Table of computed surface energy and mean nearest-neighbour distance for films with (110) faces

The table lists the surface energy and mean nearest-neighbour distance of 8 films with (110) faces. We calculate all values with PET-OMat-S in UPET 0.3.1.

| crystal | crystal structure | film | surface energy (J/m²) | mean nearest-neighbour distance (Å) |
|---|---|---|---|---|
| InN(110) | zinc blende | 8.9 Å | 1.313 | 2.1450 |
| CoSi2(110) | P4/mmm | 3.8 Å | 1.346 | 2.3143 |
| Al5Co2NiIr2(110) | P2/m | 7.9 Å | 2.370 | 2.4483 |
| InNi(110) | CsCl type | 13.2 Å | 0.865 | 2.6923 |
| ZnCdPt2(110) | P4/mmm | 4.1 Å | 1.213 | 2.7244 |
| NaCl(110) | rock salt | 7.9 Å | 0.307 | 2.7294 |
| InSb(110) | zinc blende | 4.7 Å | 0.300 | 2.8329 |
| In2Au(110) | antifluorite | 11.6 Å | 0.504 | 2.8709 |

- A higher surface energy mostly goes with a smaller mean nearest-neighbour distance in this set.
- The trend does not hold for Al5Co2NiIr2(110) and InN(110). Although the surface energy of Al5Co2NiIr2(110) is higher (2.370 J/m² against 1.313 J/m²), its mean nearest-neighbour distance is larger (2.4483 Å against 2.1450 Å).
- Of all entries, In2Au(110) shows the largest mean nearest-neighbour distance, at 2.8709 Å, while InN(110) shows the smallest mean nearest-neighbour distance, at 2.1450 Å.